Crystals that contain selenium: effective electron mass and minimum direct gap

We calculated the effective electron mass and minimum direct gap of 7 crystals that contain selenium with SCAN in VASP, and the results are listed below. The structures used here come from an earlier relaxation with r2SCAN+rVV10. The mean atomic mass is not a result of the calculations. It follows directly from the formula.

```
crystal,structure,electron mass (mₑ),minimum direct gap (eV),mean atomic mass (u)
Ge2TeSe,Pmn2_1,0.32,0.723,88.0
Pb8Te3Se4S,Pm,0.15,0.494,149.3
Sc2Se3,Pnma,0.55,0.458,65.4
Ge4TeSe3,Pm,0.29,0.912,81.9
W3Te4Se2,P3m1,0.40,0.350,135.5
WMoSe4,P-6m2,0.55,1.341,99.3
Ge8Te3Se4S,Pm,0.26,0.772,82.0
```

We looked for a connection between the minimum direct gap and the mean atomic mass in these data, but there is no clear one.